This table holds calculated values of the distance to the site's neighbours and change in volume per atom for 10 point defects in crystals that contain oxygen. The calculations were done in GPAW at the LDA level.

```
crystal  crystal structure                                          defect  mean distance to neighbours (Å)  change in volume (%)
SnO2                rutile                                          25% Ge                            2.529                 33.92
HfMoCO                P3m1                                          25% Nb                            2.263                 -1.13
ZrO2                  Ccce  25% F, +1.5% biaxial strain in the (110) plane                            2.230                  0.20
HfSiO4            I4_1/amd                      Zr-doped, cell of 36 atoms                            2.171                  0.15
HfTi3O8               C222                      Sc-doped, cell of 36 atoms                            2.055                  1.26
MoO3                P2_1/m                                         16.7% F                            1.964                 -0.61
TiGeO4                Cmmm                                           25% N                            1.961                  3.86
ReO3             ReO3 type                                          25% Ta                            1.929                  3.30
SiO2                 I-42d                                          25% Li                            1.894                 25.86
RuO2                rutile                                           25% N                            1.890                  0.60
```

In this table, the distance to the site's neighbours and the change in volume per atom show no clear relation to each other. The largest change in volume per atom in the table belongs to SnO2 with 25% Ge (33.92 %). The smallest change in volume per atom belongs to HfMoCO with 25% Nb (-1.13 %).